**Table of elastic constant C13, basal-plane Drude plasma energy and lattice parameter a for crystals of space group I-4m2 that contain platinum**

I calculated the elastic constant C13, basal-plane Drude plasma energy and lattice parameter a of 6 crystals of space group I-4m2 that contain platinum with r2SCAN, using the unnamed plane-wave code, and put the results in the table below.

```
crystal    C13 (GPa)  basal-plane Drude plasma energy (eV)  a (Å)
ZrPtRuSi2        131                                 4.328   3.96
HfPtRuSi2        140                                 4.404   3.95
TiPtRuSi2        129                                 3.838   3.92
Cu2AgPt          148                                 6.794   3.78
AlCu2Pt          170                                 6.316   3.76
AlCuPt2          177                                 5.026   3.75
```

ZrPtRuSi2 has the largest lattice parameter a in the table at 3.96 Å, and AlCuPt2 has the smallest lattice parameter a at 3.75 Å. In general, the lattice parameter a goes down as the elastic constant C13 goes up. Where the elastic constant C13 is higher, the lattice parameter a tends to be smaller. I'd point to ZrPtRuSi2 and TiPtRuSi2 as one exception. The elastic constant C13 is 131 GPa for ZrPtRuSi2 and 129 GPa for TiPtRuSi2, while the lattice parameter a is 3.96 Å for ZrPtRuSi2 and 3.92 Å for TiPtRuSi2, so the lattice parameter a of ZrPtRuSi2 is larger despite its higher elastic constant C13. If you follow one element down its group, TiPtRuSi2 3.92 Å, ZrPtRuSi2 3.96 Å, HfPtRuSi2 3.95 Å, the lattice parameter a neither rises nor falls consistently. Averaged over the 3 crystals that contain copper, the lattice parameter a is 3.76 Å. For the rest it is 3.94 Å.